## Calculated change in volume per atom and density of states near the Fermi level for cobalt-doped crystals that contain platinum

Here are 11 cobalt-doped crystals that contain platinum with their change in volume per atom and density of states near the Fermi level. The values come from PBEsol calculations run in the unnamed plane-wave code.

```
crystal   crystal structure                      defect  change in volume (%)  DOS within 0.4 eV of the Fermi level (states/eV per atom)
MnPtSn         half-Heusler  Co-doped, cell of 24 atoms                -0.696                                                        0.5
BaPtSi3                I4mm  Co-doped, cell of 25 atoms                -1.653                                                        0.3
Al4CuPt3                 R3  Co-doped, cell of 32 atoms                -0.711                                                        0.2
MnPt7                 Fm-3m  Co-doped, cell of 32 atoms                -0.368                                                        1.2
PdPt2                I4/mmm  Co-doped, cell of 27 atoms                -0.801                                                        1.5
MnPt8                I4/mmm  Co-doped, cell of 27 atoms                -0.901                                                        1.2
AlCu3Pt4             I4/mmm  Co-doped, cell of 32 atoms                -0.824                                                        0.5
TiPt3            Cu3Au type  Co-doped, cell of 32 atoms                -1.001                                                        0.6
PdPtTe4                P2/m  Co-doped, cell of 24 atoms                -1.338                                                        0.4
FePt3                P4/mmm  Co-doped, cell of 32 atoms                -0.976                                                        0.9
V3Pt                  Pm-3n  Co-doped, cell of 32 atoms                -1.175                                                        1.2
```

The largest change in volume per atom belongs to Co-doped MnPt7 (-0.368 %), the smallest to Co-doped BaPtSi3 (-1.653 %). Change in volume per atom and density of states near the Fermi level show no clear connection in this set of crystals. Mean change in volume per atom: -0.655 % for the 3 crystals that contain manganese, -1.060 % for all others.